**Data memo: substitution energy, change in volume per atom and distance to the site's neighbours of point defects in crystals that contain lead**

The table lists the substitution energy, change in volume per atom and distance to the site's neighbours of 12 point defects in crystals that contain lead, calculated with PBEsol in VASP 6.6.1.

\begin{tabular}{lrrrrr}
\hline
crystal & crystal structure & defect & substitution energy (eV) & change in volume (\%) & mean distance to neighbours (Å) \\
\hline
Ba2HfPbO6 & Fm-3m & Sb-doped, cell of 40 atoms & -1.22 & -0.1 & 2.040 \\
PbSnS2 & Pmmm & Cl-doped, cell of 24 atoms & -0.06 & 1.5 & 3.042 \\
Ba2ZrPbO6 & Fm-3m & La-doped, cell of 40 atoms & 0.03 & 0.8 & 2.872 \\
PbS & rock salt & Se-doped, cell of 32 atoms & 0.08 & 0.7 & 3.003 \\
SnPb3S4 & Cmmm & In-doped, cell of 32 atoms & 0.44 & -0.8 & 2.921 \\
PbBrF & P4/nmm & I-doped, cell of 24 atoms & 0.54 & 2.3 & 3.484 \\
MgPb2Te2Se & P3m1 & Tl-doped, cell of 24 atoms & 0.54 & -0.5 & 3.207 \\
CdPbTe2 & R-3m & Bi-doped, cell of 28 atoms & 1.12 & -0.1 & 3.104 \\
V2Pb3O8 & C2 & In-doped, cell of 26 atoms & 1.19 & -2.4 & 2.564 \\
SnPbSeS & R3m & Cu-doped, cell of 28 atoms & 1.33 & -1.9 & 2.735 \\
SnPb3Te3Se & P4/mmm & P-doped, cell of 32 atoms & 1.54 & -1.2 & 2.960 \\
Pb3Se2S & I4/mmm & P-doped, cell of 30 atoms & 1.73 & -1.5 & 2.891 \\
\hline
\end{tabular}

The substitution energy and the change in volume per atom tend to move in opposite directions. Where the substitution energy is higher, the change in volume per atom is mostly smaller. Compare I-doped PbBrF and Sb-doped Ba2HfPbO6. The substitution energy is 0.54 eV for I-doped PbBrF and -1.22 eV for Sb-doped Ba2HfPbO6, and the change in volume per atom is 2.3 % for I-doped PbBrF and -0.1 % for Sb-doped Ba2HfPbO6. The crystal with the higher substitution energy thus has the larger change in volume per atom, against the tendency. Mean substitution energy: 1.29 eV for the 4 crystals that contain selenium, 0.27 eV for the rest. P-doped Pb3Se2S has the highest substitution energy in the table, 1.73 eV, and Sb-doped Ba2HfPbO6 the lowest, -1.22 eV.